**Computed distance to the site's neighbours, change in volume per atom and substitution energy for point defects in crystals that contain tungsten**

All values in the table were calculated with PET-OMat-S using UPET. They cover the distance to the site's neighbours, change in volume per atom and substitution energy of 10 point defects in crystals that contain tungsten.

| crystal | crystal structure | defect | mean distance to neighbours (Å) | change in volume (%) | substitution energy (eV) |
|---|---|---|---|---|---|
| TaW3Si8 | I4/mmm | Bi-doped, cell of 24 atoms | 2.784 | 4.14 | 3.87 |
| NbW2 | cubic Laves | Na-doped, cell of 24 atoms | 3.160 | 0.49 | 2.71 |
| RuWSi | P-62m | Ge-doped, cell of 27 atoms | 2.410 | 0.66 | 1.13 |
| Mg3WN4 | Pmn2_1 | V-doped, cell of 32 atoms | 1.832 | -1.11 | 0.84 |
| TaWMo2N4 | P-6m2 | Mn-doped, cell of 32 atoms | 2.244 | -0.31 | 0.39 |
| WSiGe | Pmmn | Re-doped, cell of 24 atoms | 2.694 | -0.33 | 0.07 |
| Ir3W | P6_3/mmc | Ru-doped, cell of 24 atoms | 2.740 | -0.16 | 0.05 |
| NbAlWC | P-6m2 | B-doped, cell of 32 atoms | 2.189 | 0.40 | -0.20 |
| TaWSi2C4 | P3m1 | N-doped, cell of 32 atoms | 1.983 | -0.82 | -1.55 |
| Nb2W2CN3 | Pm | Ti-doped, cell of 24 atoms | 2.226 | -0.44 | -2.23 |

Bi-doped TaW3Si8 marks the upper end of the change in volume per atom range with 4.14 %, and V-doped Mg3WN4 the lower end with -1.11 %. A larger distance to the site's neighbours mostly goes with a larger change in volume per atom. Re-doped WSiGe and B-doped NbAlWC do not follow this: Re-doped WSiGe has the larger distance to the site's neighbours (2.694 Å against 2.189 Å), but its change in volume per atom is smaller (-0.33 % against 0.40 %). For Bi-doped TaW3Si8 and Ru-doped Ir3W the distance to the site's neighbours nearly matches (2.784 Å, 2.740 Å), while the change in volume per atom clearly does not (4.14 %, -0.16 %).

All defects are neutral. Energies refer to exchange of atoms with the pure elements.